Calculated band gap, surface energy relative to the bulk and H2 and electron affinity of films that contain silicon

To get a feel for how such data can be read, we start from a table of 6 films that contain silicon. Their band gap, surface energy relative to the bulk and H2 and electron affinity were calculated with LDA in VASP 6.6.1.

| crystal | crystal structure | film | band gap (eV) | surface energy against bulk and H2 (J/m²) | electron affinity (eV) |
|---|---|---|---|---|---|
| Si2Ge3Sn(010) | Imm2 | 6.0 Å, H-capped | 0.90 | 0.197 | 3.47 |
| SiGe(100) | Pmma | 9.9 Å, H-capped | 0.95 | 0.198 | 3.67 |
| SiGe2Sn(11-20) | P3m1 | 6.1 Å, H-capped | 1.76 | 0.234 | 3.38 |
| SiC(10-10) | wurtzite | 5.3 Å, H-capped | 3.25 | −0.088 | 1.97 |
| SiGe2(100) | Pmn2_1 | 7.8 Å, H-capped | 1.12 | 0.210 | 3.53 |
| SiGeSn2(11-20) | R3m | 6.3 Å, H-capped | 1.03 | 0.127 | 3.82 |

Knowing the surface energy relative to the bulk and H2 of a crystal in this table does not tell us much about its electron affinity, since the two show no clear relation here. Reading down the column, we find that the surface energy relative to the bulk and H2 is highest for SiGe2Sn(11-20), at 0.234 J/m², and lowest for SiC(10-10), at −0.088 J/m².